# Point defects in crystals that contain thorium: calculated change in volume per atom and distance to the site's neighbours

The table below lists the change in volume per atom and distance to the site's neighbours of 13 point defects in crystals that contain thorium, calculated with PBEsol in the unnamed plane-wave code.

```
crystal,crystal structure,defect,change in volume (%),mean distance to neighbours (Å)
ThIr3B2,P6/mmm,"Pd-doped, cell of 36 atoms",0.10,2.272
ThCu2,P6/mmm,16.7% Co,-0.75,2.470
ThGa2,I4_1/amd,"Ge-doped, +1.6% biaxial strain in the (001) plane, cell of 30 atoms",-0.02,2.471
ThIrSi3,I4mm,"16.7% Ga, −2% biaxial strain in the (001) plane",1.28,2.555
Th2Zn,I4/mcm,12.5% Cd,1.43,2.778
ThTiB4,Cmmm,"Hf-doped, cell of 24 atoms",-3.76,2.825
ThGaIr,P-62m,"Cu-doped, cell of 27 atoms",-0.10,2.916
ThInNi,P-62m,11.1% Pt,1.20,2.974
Th2Ga,I4/mcm,"Si-doped, cell of 24 atoms",-0.25,3.069
Th2GaH4,I4/mcm,"Si-doped, cell of 42 atoms",-0.51,3.122
ThNi2P2,P4/nmm,12.5% Ba,1.02,3.137
ThSi2,I4_1/amd,10% La,0.45,3.152
ThRu2,I4_1/amd,"12.5% Ba, +1% biaxial strain in the (001) plane",0.83,3.229
```

The largest change in volume per atom in the table belongs to Th2Zn with 12.5% Cd (1.43 %), the smallest to Hf-doped ThTiB4 (−3.76 %). No clear relation between distance to the site's neighbours and change in volume per atom shows up in this table.